**Films with (010) faces that contain sulfur: work function and density of states near the Fermi level**

Calculated work function and density of states near the Fermi level are tabulated for 8 films with (010) faces that contain sulfur. Calculations were done with PBE in Quantum ESPRESSO.

| crystal | crystal structure | film | work function (eV) | DOS within 0.2 eV of the Fermi level (states/eV per atom) |
|---|---|---|---|---|
| Si3Sn3S2O10(010) | – | 10 Å, S at the surface | 5.5 | 0.09 |
| Ti3Sn3S2O10(010) | – | 10 Å, S at the surface | 5.7 | 0.13 |
| Ge3Pb3S2O10(010) | – | 10 Å, S at the surface | 6.2 | 0.18 |
| CuAsS(010) | Pnma | 3.8 Å | 5.0 | 0.18 |
| Hf3W3S2O10(010) | – | 10 Å, S at the surface | 4.3 | 0.60 |
| TeS(010) | – | 9 Å, S at the surface | 5.6 | 0.69 |
| CuAgS2(010) | P2_1/c | 4.8 Å | 5.8 | 0.71 |
| Co3Te4S2(010) | – | 9 Å, S at the surface | 5.0 | 0.87 |

The density of states near the Fermi level ranges from 0.09 states/eV per atom for Si3Sn3S2O10(010) to 0.87 states/eV per atom for Co3Te4S2(010). The work function and the density of states near the Fermi level vary independently of each other in this set, as far as can be seen.